# Crystals that contain antimony compared by mean nearest-neighbour distance and formation energy

For 10 crystals that contain antimony, the mean nearest-neighbour distance and formation energy were calculated with LDA, using VASP 6.6.1. The results are collected in the table that follows. The mean atomic mass in the table is not a result of the calculations. It follows directly from the chemical formula.

```
crystal,structure,mean nearest-neighbour distance (Å),formation energy (eV/atom),mean atomic mass (u)
Sb3N5,Imm2,2.04,0.412,54.41
B3SbAs2,Imm2,2.08,0.142,50.67
InBSbP,P3m1,2.18,0.143,69.59
In3SbAsP,Imm2,2.62,-0.136,95.35
AlGa4In3Sb8,R3m,2.66,-0.080,101.53
AlIn5Sb5P,Cm,2.67,-0.089,103.40
InAlSb2,R3m,2.69,-0.101,96.33
Ge2Sb2Te5,Cm,2.85,-0.056,114.09
GeSb,NiAs type,2.87,0.133,97.19
In3Sb,Cu3Au type,3.30,0.034,116.55
```

Crystals with a larger mean nearest-neighbour distance tend, on the whole, to have a higher mean atomic mass as well. The trend fails for InAlSb2 against AlGa4In3Sb8: InAlSb2 leads in mean nearest-neighbour distance (2.69 Å against 2.66 Å), but its mean atomic mass is lower (96.33 u against 101.53 u). The spread in mean nearest-neighbour distance is bounded by Sb3N5, at 2.04 Å, and In3Sb, at 3.30 Å.